## Calculated mean nearest-neighbour distance and effective hole mass of crystals that contain tungsten

I used VASP 6.6.1 with PBE to calculate the mean nearest-neighbour distance and effective hole mass of 12 crystals that contain tungsten. The table collects the results. The mean atomic mass is listed for reference and follows from the formula alone.

```
crystal               mean atomic mass (u)  mean nearest-neighbour distance (Å)  hole mass (mₑ)
Ca2CrWO8 (I-4m2)                      37.0                                1.841            7.00
K2WO4 (spinel)                        46.6                                2.081            3.25
TiWO5 (Pmn2_1)                        44.5                                1.817            2.36
WSnO5 (Pm)                            54.6                                1.910            2.18
Nb2WO8 (Cmmm)                         45.2                                1.919            2.00
AlGaWO6 (P-42_1m)                     41.8                                1.919            1.74
BaCaWPbO6 (I-4)                       66.4                                2.134            1.55
WSe3 (P-42_1m)                       105.2                                2.310            1.54
HfAg2WO6 (C2)                         67.4                                1.983            1.50
W2Pb6Br3ClO10 (Amm2)                  93.0                                2.276            0.97
WPbO4 (P2_1/c)                        75.8                                1.943            0.77
WSe3 (Pbca)                          105.2                                2.367            0.70
```

The effective hole mass and the mean atomic mass tend to move in opposite directions, with some exceptions. One deviation concerns K2WO4 and AlGaWO6: with 3.25 mₑ against 1.74 mₑ, K2WO4 has the larger effective hole mass, yet its mean atomic mass, 46.6 u, is higher than the 41.8 u of AlGaWO6.